Calculations with PET-OMAD-S in UPET yield the Grüneisen parameter and entropy at 298 K of 9 crystals of two elements, which the table collects.

| crystal | Grüneisen parameter at 300 K | entropy at 298 K (J/(K·mol of atoms)) |
|---|---|---|
| AlCo (CsCl type) | 1.626 | 21 |
| Zr3Hg (Pm-3n) | 1.647 | 40 |
| TaV3 (Fm-3m) | 1.762 | 34 |
| CaTl (CsCl type) | 1.525 | 48 |
| Al3Ag (P-6m2) | 1.949 | 32 |
| CsI (CsCl type) | 1.751 | 62 |
| FeTe2 (Pnnm) | 1.563 | 33 |
| YBi (rock salt) | 1.716 | 45 |
| AlAg3 (Cu3Au type) | 2.980 | 40 |

The Grüneisen parameter does not follow the entropy at 298 K in any recognisable way within this table. Taking the 3 crystals that contain aluminium as a group, their mean Grüneisen parameter is 2.185, against 1.661 for all others. No crystal here exceeds AlAg3 in Grüneisen parameter, and none falls below CaTl.